Listed here are 8 films that contain thorium with their density of states near the Fermi level, mean nearest-neighbour distance and surface energy. All values were calculated with r2SCAN in the unnamed code.

```json
[
  {"crystal": "ThOs2Si2(100)", "crystal structure": "I4/mmm", "film": "8.4 Å", "DOS within 0.2 eV of the Fermi level (states/eV per atom)": 0.631, "mean nearest-neighbour distance (Å)": 2.51, "surface energy (J/m²)": 2.4},
  {"crystal": "ThAgPO(100)", "crystal structure": "P4/nmm", "film": "5.9 Å", "DOS within 0.2 eV of the Fermi level (states/eV per atom)": 0.187, "mean nearest-neighbour distance (Å)": 2.41, "surface energy (J/m²)": 1.6},
  {"crystal": "ThAl2(11-20)", "crystal structure": "P6/mmm", "film": "11.0 Å", "DOS within 0.2 eV of the Fermi level (states/eV per atom)": 0.583, "mean nearest-neighbour distance (Å)": 2.80, "surface energy (J/m²)": 1.5},
  {"crystal": "ThPt2Si2(100)", "crystal structure": "P4/nmm", "film": "4.3 Å", "DOS within 0.2 eV of the Fermi level (states/eV per atom)": 0.705, "mean nearest-neighbour distance (Å)": 2.53, "surface energy (J/m²)": 1.5},
  {"crystal": "ThS(110)", "crystal structure": "rock salt", "film": "10.0 Å", "DOS within 0.2 eV of the Fermi level (states/eV per atom)": 0.878, "mean nearest-neighbour distance (Å)": 2.83, "surface energy (J/m²)": 1.3},
  {"crystal": "ThAg2(10-11)", "crystal structure": "P6/mmm", "film": "10.3 Å", "DOS within 0.2 eV of the Fermi level (states/eV per atom)": 0.779, "mean nearest-neighbour distance (Å)": 2.91, "surface energy (J/m²)": 1.2},
  {"crystal": "ThPb(11-20)", "crystal structure": "R-3m", "film": "8.7 Å", "DOS within 0.2 eV of the Fermi level (states/eV per atom)": 0.713, "mean nearest-neighbour distance (Å)": 3.35, "surface energy (J/m²)": 0.9},
  {"crystal": "ThSb2(100)", "crystal structure": "P4/nmm", "film": "4.4 Å", "DOS within 0.2 eV of the Fermi level (states/eV per atom)": 0.424, "mean nearest-neighbour distance (Å)": 3.02, "surface energy (J/m²)": 0.8}
]
```

The mean nearest-neighbour distance ranges from 2.41 Å for ThAgPO(100) to 3.35 Å for ThPb(11-20). In general, a higher surface energy goes with a smaller mean nearest-neighbour distance in this table, though not in every case. For ThOs2Si2(100) and ThAgPO(100), the tendency is reversed. Although ThOs2Si2(100) has the higher surface energy (2.4 J/m² against 1.6 J/m²), its mean nearest-neighbour distance of 2.51 Å is larger than that of ThAgPO(100), 2.41 Å.